The table below lists the minimum direct gaps of 17 crystals of space group P2/m, calculated with HSE06@PBE in GPAW 26.7.0. Structural relaxation had been done separately, with PBE+D3(BJ). Unlike the other columns, the mean atomic mass came directly from the composition.

<table>
<tr><th>crystal</th><th>minimum direct gap (eV)</th><th>mean atomic mass (u)</th></tr>
<tr><td>CaMgCd2Cl8</td><td>5.1</td><td>47.73</td></tr>
<tr><td>CaCdCl4</td><td>5.1</td><td>49.05</td></tr>
<tr><td>ZrSn3S8</td><td>1.8</td><td>58.65</td></tr>
<tr><td>Mo2SeS3</td><td>1.7</td><td>61.18</td></tr>
<tr><td>HfSn3S8</td><td>1.7</td><td>65.92</td></tr>
<tr><td>ZrHfS4</td><td>1.8</td><td>66.33</td></tr>
<tr><td>MgZnBr4</td><td>4.5</td><td>68.22</td></tr>
<tr><td>PtSnS4</td><td>1.7</td><td>73.67</td></tr>
<tr><td>Mo2Se3S</td><td>1.6</td><td>76.81</td></tr>
<tr><td>TaPBr8</td><td>1.1</td><td>85.12</td></tr>
<tr><td>LiInI2Br2</td><td>2.5</td><td>89.23</td></tr>
<tr><td>TaAsBr8</td><td>1.3</td><td>89.51</td></tr>
<tr><td>HfSeS</td><td>1.5</td><td>96.51</td></tr>
<tr><td>MgZnI4</td><td>3.3</td><td>99.55</td></tr>
<tr><td>CaCdI4</td><td>3.3</td><td>110.01</td></tr>
<tr><td>MgPb3I8</td><td>3.2</td><td>138.43</td></tr>
<tr><td>SnPbI4</td><td>2.5</td><td>138.92</td></tr>
</table>

No clear relation between the minimum direct gap and the mean atomic mass was found in this table. The 3 crystals that contain calcium had a mean minimum direct gap of 4.5 eV, the others one of 2.2 eV.